The table lists the maximum zone-centre phonon frequency without LO shift and volume per atom of 11 crystals that contain lead, calculated with SevenNet-0 in SevenNet.

| crystal | structure | max. phonon at Γ, no LO shift (cm⁻¹) | volume per atom (Å³) |
|---|---|---|---|
| ZnPb2Te3 | P-3m1 | 120.92 | 31.218 |
| HgPtPb4 | I422 | 122.89 | 27.203 |
| CdPb5Se6 | C2/m | 144.55 | 28.951 |
| Mg3PbF8 | Pm-3m | 460.62 | 12.174 |
| La2SnPbO6 | R-3 | 566.84 | 16.545 |
| ZrTaPb2O6 | P4/mmm | 603.06 | 14.317 |
| Ba2TiPbO6 | Amm2 | 643.82 | 15.296 |
| TiSiPb2O6 | P4/mmm | 679.13 | 11.588 |
| NbPb2BiO6 | P4/mmm | 725.05 | 15.812 |
| TiSnPb2O6 | I4/m | 733.39 | 13.234 |
| TiSnPb2O6 | Fm-3m | 765.83 | 13.270 |

Of the crystals listed, TiSnPb2O6 (Fm-3m) had the highest maximum zone-centre phonon frequency without LO shift (765.83 cm⁻¹) and ZnPb2Te3 the lowest (120.92 cm⁻¹). The data showed a general tendency for the maximum zone-centre phonon frequency without LO shift to be lower where the volume per atom was larger. The tendency did not hold for NbPb2BiO6 compared with Mg3PbF8: with a larger volume per atom (15.812 Å³ against 12.174 Å³), NbPb2BiO6 had a higher maximum zone-centre phonon frequency without LO shift, 725.05 cm⁻¹ against 460.62 cm⁻¹. Averaged over the 7 crystals that contain oxygen, the maximum zone-centre phonon frequency without LO shift was 673.87 cm⁻¹. The remaining crystals averaged 212.25 cm⁻¹.